# Calculated maximum shift of a host atom and outward shift of the neighbours for point defects in crystals that contain aluminium

This table holds calculated values of the maximum shift of a host atom and outward shift of the neighbours for 10 point defects in crystals that contain aluminium. The calculations were done in UPET at the PET-OMat-S+D3(BJ) level.

```
crystal      crystal structure                                                      defect  max. shift of a host atom (Å)  mean outward shift of neighbours (Å)
Al2GaN3                   P3m1                  Al vacancy (site 4 of 4), cell of 47 atoms                          0.196                                  0.19
InAlN2                    P3m1         N vacancy (next to 3 Al and 1 In), cell of 35 atoms                          0.365                                  0.06
GaAlN2                      Cm           Ga-on-Al antisite (site 1 of 3), cell of 24 atoms                          0.054                                  0.05
Al2Ga3As5                  R3m           Ga-on-As antisite (site 1 of 5), cell of 40 atoms                          0.102                                  0.01
Al5GaN6                   P3m1                   N vacancy (site 6 of 6), cell of 47 atoms                          0.025                                 -0.01
AlSbSe3                   P3m1                                Al vacancy, cell of 34 atoms                          0.167                                 -0.03
NbAlPb2O6                 Pmm2                         Nb-on-Pb antisite, cell of 30 atoms                          0.471                                 -0.05
AlGaO3                     R3c                         Al-on-Ga antisite, cell of 40 atoms                          0.076                                 -0.06
Al4B2Sb3As3               P3m1  As-on-Sb antisite (next to 3 Al and 1 B), cell of 36 atoms                          0.167                                 -0.16
AlGa4As5                   R3m                  As vacancy (site 4 of 5), cell of 29 atoms                          0.638                                 -0.28
```

For the maximum shift of a host atom, the two extremes are the As vacancy in AlGa4As5, at 0.638 Å, and the N vacancy in Al5GaN6, at 0.025 Å. Knowing the maximum shift of a host atom of a crystal here tells us little about its outward shift of the neighbours.